### Calculated effective electron mass and band gap of crystals that contain zirconium

Calculations with LDA in FLEUR MaX-R8.1 gave the effective electron mass and band gap shown here. The set covers 9 crystals that contain zirconium. Structures come from an earlier relaxation with r2SCAN. The mean atomic mass is not a calculated result. It follows from the formula.

```
crystal	mean atomic mass (u)	electron mass (mₑ)	band gap (eV)
CaZrO3 (cubic perovskite)	36	0.50	3.22
ZrO2 (fluorite)	41	0.76	3.24
ZrSnO3 (P4mm)	52	0.35	1.31
Ba2ZrSnO6 (P4/mmm)	58	0.31	2.20
ZrHf3O8 (P-4m2)	63	0.93	4.30
ZrHf3O8 (Pm-3m)	63	0.83	3.26
ZrHf3O8 (P-42m)	63	0.83	4.32
PbZrO3 (cubic perovskite)	69	0.27	2.26
ZrHfPb2O6 (Fm-3m)	78	0.27	2.31
```

In most cases, where the band gap is larger, the effective electron mass is larger. Not all pairs follow the trend. ZrHfPb2O6 has a larger band gap than ZrSnO3 (2.31 eV vs. 1.31 eV). Its effective electron mass is smaller, though: 0.27 mₑ vs. 0.35 mₑ. Split the table by whether the crystals contain hafnium. The 4 that do have a mean effective electron mass of 0.71 mₑ. The others have 0.44 mₑ. Band gap: 3.22 eV for CaZrO3, 3.26 eV for ZrHf3O8 (Pm-3m). Effective electron mass: 0.50 mₑ and 0.83 mₑ. Close in the first, clearly apart in the second. Measured band gaps are usually larger than those calculated with LDA.